Calculated values of band gaps for 11 crystals of space group P2 that contain silicon follow. Method: LDA. Program: GPAW. Geometries come from an earlier relaxation with PBE. Unlike the other columns, the mean atomic mass follows directly from the formula. LDA usually gives band gaps below the measured values.

```
crystal    band gap (eV)  mean atomic mass (u)
NbVWSi6              0.0                  55.1
TaNbVSi6             0.0                  54.8
WSiGeS6              0.3                  53.0
NbVMoSi6             0.0                  45.4
SiGe2PbO8            0.8                  42.4
HfSi2SnO8            3.2                  40.1
TiNbVSi6             0.0                  40.0
SiGeSnO6             2.6                  35.0
SiGe3O8              1.9                  31.2
ZrSiO4               4.6                  30.6
TiSiO4               3.8                  23.3
```

Mean band gap: 2.8 eV for the 6 crystals that contain oxygen, 0.1 eV for the rest. A larger band gap mostly goes with a lower mean atomic mass in this table. WSiGeS6 has a larger band gap than TiNbVSi6 (0.3 eV against 0.0 eV). Its mean atomic mass is nevertheless higher: 53.0 u against 40.0 u.